Below you will find Young's modulus, Debye temperature and mean nearest-neighbour distance of 9 crystals of space group R3c that contain oxygen. The numbers come from PBEsol calculations run in Quantum ESPRESSO.

```
crystal  Young's modulus (GPa)  elastic Debye temperature (K)  mean nearest-neighbour distance (Å)
ScAlO3                     267                         786.73                                 1.91
AlGaO3                     313                         766.91                                 1.88
AlInO3                     258                         619.78                                 1.93
LiNbO3                     165                         565.84                                 1.92
ScInO3                     187                         512.13                                 2.07
YGaO3                      180                         499.63                                 2.00
NaNbO3                     137                         494.37                                 2.00
HfZnO3                     204                         448.30                                 2.00
LiBiO3                     160                         429.37                                 2.03
```

For mean nearest-neighbour distance, the range runs from 1.88 Å for AlGaO3 up to 2.07 Å for ScInO3. In most cases a higher Debye temperature goes along with a smaller mean nearest-neighbour distance. Compare ScInO3 with HfZnO3: ScInO3 has the higher Debye temperature, 512.13 K against 448.30 K, and still its mean nearest-neighbour distance is larger, 2.07 Å against 2.00 Å.